**Product of resistivity and mean free path, density of states near the Fermi level and formation energy for a set of crystals of three elements**

For 8 crystals of three elements, the product of resistivity and mean free path, density of states near the Fermi level and formation energy were calculated with PBEsol in GPAW 26.7.0, and the results are collected in the table. Unlike the other columns, the mean atomic mass is not calculated but taken from the formula of each crystal.

| crystal | structure | mean atomic mass (u) | resistivity × mean free path (×10⁻¹⁶ Ω m²) | DOS within 0.2 eV of the Fermi level (states/eV per atom) | formation energy (eV/atom) |
|---|---|---|---|---|---|
| TaSiP | P4/nmm | 80 | 32.78 | 0.231 | -0.716 |
| TiNbSi4 | F222 | 42 | 19.66 | 0.257 | -0.663 |
| NbWC | Pmn2_1 | 96 | 10.57 | 0.440 | -0.387 |
| VWC | Pmn2_1 | 82 | 9.84 | 0.513 | -0.365 |
| LaSi2Ge2 | P-3m1 | 68 | 11.38 | 0.545 | -0.299 |
| PtIrW2 | Pmm2 | 189 | 10.41 | 0.479 | -0.299 |
| IrMoSi | half-Heusler | 105 | 8.97 | 0.728 | -0.276 |
| RuWC | R3m | 99 | 10.54 | 0.613 | 0.163 |

The largest product of resistivity and mean free path in the table belongs to TaSiP (32.78 ×10⁻¹⁶ Ω m²), the smallest to IrMoSi (8.97 ×10⁻¹⁶ Ω m²). Crystals with a larger product of resistivity and mean free path tend to have a lower mean atomic mass. The trend does not hold everywhere. Compared with VWC, RuWC has a larger product of resistivity and mean free path (10.54 ×10⁻¹⁶ Ω m² against 9.84 ×10⁻¹⁶ Ω m²), but its mean atomic mass is higher (99 u against 82 u). With 10.57 ×10⁻¹⁶ Ω m² and 10.41 ×10⁻¹⁶ Ω m², NbWC and PtIrW2 are nearly matched in product of resistivity and mean free path. In mean atomic mass, however, they differ clearly: 96 u for NbWC and 189 u for PtIrW2.